### Maximum shift of a host atom and outward shift of the neighbours across germanium vacancies

Below are 15 germanium vacancies. For each one, the table gives maximum shift of a host atom and outward shift of the neighbours. The values come from PBE calculations in VASP 6.6.1.

| crystal | crystal structure | defect | max. shift of a host atom (Å) | mean outward shift of neighbours (Å) |
|---|---|---|---|---|
| Pt4Si3Ge3 | P-6m2 | Ge vacancy (6-fold site), cell of 29 atoms | 0.05 | 0.024 |
| SiGeO4 | P2_12_12 | Ge vacancy, cell of 23 atoms | 0.17 | 0.067 |
| ZnGeAs2 | I-42d | Ge vacancy, cell of 31 atoms | 0.24 | −0.240 |
| SiGe3 | P3m1 | Ge vacancy (site 5 of 6), cell of 31 atoms | 0.31 | −0.272 |
| SiGe9 | R3m | Ge vacancy (site 6 of 9), cell of 29 atoms | 0.33 | −0.295 |
| Ge2Sb2Te5 | Cm | Ge vacancy (site 1 of 2), cell of 35 atoms | 0.36 | −0.018 |
| SiGe5 | Imm2 | Ge vacancy (next to 2 Ge and 2 Si), cell of 29 atoms | 0.38 | −0.275 |
| GeSn | zinc blende | Ge vacancy, cell of 31 atoms | 0.39 | −0.389 |
| Zr3Ag4Ge2 | P-62m | Ge vacancy, cell of 26 atoms | 0.42 | −0.072 |
| GePb | zinc blende | Ge vacancy, cell of 31 atoms | 0.45 | −0.454 |
| SiGe2Sn | P3m1 | Ge vacancy (site 6 of 6), cell of 35 atoms | 0.46 | −0.413 |
| SiGe7 | Amm2 | Ge vacancy (site 2 of 5), cell of 31 atoms | 0.47 | −0.304 |
| Si2GeSn | Pmm2 | Ge vacancy, −2.4% biaxial strain in the (001) plane, cell of 31 atoms | 0.49 | −0.324 |
| Si4Ge3Sn3 | R3m | Ge vacancy (next to 1 Ge and 3 Sn), cell of 29 atoms | 0.54 | −0.422 |
| Si3Ge3Sn2 | Pm | Ge vacancy (next to 2 Ge and 2 Si), cell of 31 atoms | 2.23 | −0.638 |

The largest maximum shift of a host atom in the table belongs to the Ge vacancy in Si3Ge3Sn2. The smallest belongs to the Ge vacancy in Pt4Si3Ge3. There is a tendency here. A larger outward shift of the neighbours mostly means a smaller maximum shift of a host atom. Compare the Ge vacancy in Zr3Ag4Ge2 with the Ge vacancy in SiGe9. The Ge vacancy in Zr3Ag4Ge2 has the larger outward shift of the neighbours: −0.072 Å against −0.295 Å. Its maximum shift of a host atom is larger, though: 0.42 Å against 0.33 Å. The same happens with the Ge vacancy in Si2GeSn and the Ge vacancy in GePb. Here the Ge vacancy in Si2GeSn has a larger outward shift of the neighbours of −0.324 Å, while the Ge vacancy in GePb has −0.454 Å. Still, the maximum shift of a host atom of the Ge vacancy in Si2GeSn is larger: 0.49 Å, compared with 0.45 Å for the Ge vacancy in GePb. 5 crystals here contain tin. Their mean maximum shift of a host atom is 0.82 Å. For the others, it is 0.32 Å.